On the minimum direct gap and density of crystals of space group P3m1

For 10 crystals of space group P3m1 we list here the minimum direct gap and density, which were obtained from calculations with LDA, carried out in GPAW 26.7.0.

| crystal | minimum direct gap (eV) | density (g/cm³) |
|---|---|---|
| Al2GaSb2P | 0.18 | 4.370 |
| MgHgSe2 | 0.28 | 5.964 |
| GaInTeSe | 0.28 | 5.760 |
| AlBAsN | 0.51 | 4.352 |
| Si3Ge | 0.64 | 3.208 |
| InBN2 | 0.93 | 6.351 |
| ScAlSe3 | 1.27 | 4.417 |
| InH2N | 1.91 | 4.493 |
| Ga3AlN4 | 2.44 | 5.414 |
| Si3SnC4 | 2.63 | 4.552 |

The minimum direct gap and the density of these crystals do not appear to be related in any clear way. Averaged over the 3 crystals that contain indium, the density comes to 5.535 g/cm³, compared with 4.611 g/cm³ for the remainder. Among these crystals the density is highest for InBN2, at 6.351 g/cm³, and lowest for Si3Ge, at 3.208 g/cm³.